Films that contain indium: band gap, ionisation energy and electron affinity

The table lists the band gap, ionisation energy and electron affinity of 17 films that contain indium, as calculated with LDA in CP2K. The crystal structures were relaxed beforehand with PBEsol.

```
crystal,crystal structure,film,band gap (eV),ionisation energy (eV),electron affinity (eV)
La2ScInO6(010),P2_1/c,11.3 Å,2.669,5.821,3.15
Cs2InAgF6(110),Fm-3m,6.4 Å,2.333,6.574,4.24
GaInP2(11-20),R3m,4.0 Å,1.758,5.687,3.93
AlGaInAs3(010),Imm2,4.1 Å,1.327,5.295,3.97
InSb(11-20),wurtzite,4.6 Å,1.302,5.150,3.85
AlIn2As3(100),Imm2,8.4 Å,1.115,5.149,4.03
In3AsP2(11-20),P3m1,8.4 Å,1.056,5.247,4.19
AlGa2In2As5(11-20),R3m,8.3 Å,1.029,5.092,4.06
YScInN3(110),I4mm,7.0 Å,0.877,4.077,3.20
GaInN2(010),Cm,15.1 Å,0.785,5.880,5.10
InTlTe2(101),I4/mcm,8.1 Å,0.752,4.951,4.20
Al3In2Sb5(11-20),R3m,8.9 Å,0.749,4.936,4.19
InCuTe2(110),I-42d,8.7 Å,0.747,4.861,4.11
AlInSbAs(11-20),P3m1,6.5 Å,0.675,5.212,4.54
GaInAsN(11-20),P3m1,5.6 Å,0.393,5.307,4.91
In2AsN(11-20),R3m,7.7 Å,0.321,4.956,4.63
InCuO2(11-20),P6_3/mmc,8.3 Å,0.200,4.945,4.75
```

Of all entries, the electron affinity is largest for GaInN2(010) (5.10 eV) and smallest for La2ScInO6(010) (3.15 eV). Where the electron affinity is larger, the band gap is, as a rule, smaller. An exception is formed by Cs2InAgF6(110) and YScInN3(110): the electron affinity of Cs2InAgF6(110) (4.24 eV) is larger than that of YScInN3(110) (3.20 eV), yet its band gap (2.333 eV) is larger than that of YScInN3(110) (0.877 eV).